### Results: volume per atom and lattice parameter c of crystals of space group I-42m

For 11 crystals of space group I-42m, the volume per atom and lattice parameter c were computed with MS0 using VASP, and the results are collected in the following table. The column of mean atomic mass is given for reference and follows from the formula alone.

| crystal | volume per atom (Å³) | mean atomic mass (u) | c (Å) |
|---|---|---|---|
| Li3PS4 | 19.170 | 22.50 | 10.09 |
| Zr3HfO8 | 11.295 | 48.35 | 10.51 |
| ZrHf3O8 | 11.091 | 62.89 | 10.44 |
| BeAg2SnSe4 | 24.350 | 82.42 | 12.55 |
| LiInCd2Se4 | 27.648 | 82.81 | 12.01 |
| InCd2CuSe4 | 26.681 | 89.88 | 12.04 |
| Ga4GeSb2Te | 27.683 | 90.33 | 12.15 |
| Au3PS4 | 20.702 | 93.77 | 10.79 |
| InCd2AgSe4 | 28.515 | 95.42 | 12.09 |
| InCd2AuSe4 | 28.125 | 106.56 | 12.11 |
| InAgHg2Te4 | 33.767 | 141.78 | 12.88 |

In general, the volume per atom is larger where the lattice parameter c is larger. A counterexample is BeAg2SnSe4, whose lattice parameter c (12.55 Å) is larger than that of InCd2AgSe4 (12.09 Å) but whose volume per atom (24.350 Å³) is smaller than the value for InCd2AgSe4 (28.515 Å³).